Calculations with PBEsol in VASP 6.6.1 yield the work function and density of states near the Fermi level of the 7 films with (001) faces that contain arsenic in the table. Before these calculations, the structures were relaxed with PBE.

```
crystal        crystal structure                    film  work function (eV)  DOS within 0.2 eV of the Fermi level (states/eV per atom)
Sc2AlAs3(001)               Immm                   5.7 Å                 4.0                                                       0.54
AgAs2(001)                  Pnnm                   9.1 Å                 4.3                                                       0.41
BaNi2As2(001)               C2/m                  11.9 Å                 4.2                                                       0.68
Cr3AsP2(001)                   –  9 Å, As at the surface                 4.9                                                       0.78
HfNi4As2(001)           P4_2/mnm                   9.4 Å                 4.6                                                       0.81
Mn2As(001)                P4/nmm                  12.6 Å                 3.6                                                       1.06
VAs(001)                    Pnma                   9.4 Å                 4.7                                                       0.97
```

No crystal in the table exceeds the density of states near the Fermi level of Mn2As(001) (1.06 states/eV per atom), and none falls below that of AgAs2(001) (0.41 states/eV per atom). The values of work function and density of states near the Fermi level in the table appear unrelated.